# Exercise: bulk moduli for crystals that contain aluminium

The bulk moduli of 7 crystals that contain aluminium were calculated with r2SCAN+D4. The program was the unnamed code. The results are in the table. Unlike the other values, the mean atomic mass follows directly from the formula.

| crystal | structure | bulk modulus (GPa) | mean atomic mass (u) |
|---|---|---|---|
| AuAl2 | fluorite | 121 | 84 |
| RuAl | CsCl type | 225 | 64 |
| CoAl | CsCl type | 203 | 43 |
| Al12W | Im-3 | 99 | 39 |
| AlCl3 | C2/m | 17 | 33 |
| CdAl2O4 | spinel | 199 | 33 |
| Ti4AlN3 | P6_3/mmc | 215 | 33 |

The mean atomic mass and the bulk modulus show no clear relation in this table. RuAl has the highest bulk modulus in the table, 225 GPa. The lowest bulk modulus belongs to AlCl3, with 17 GPa.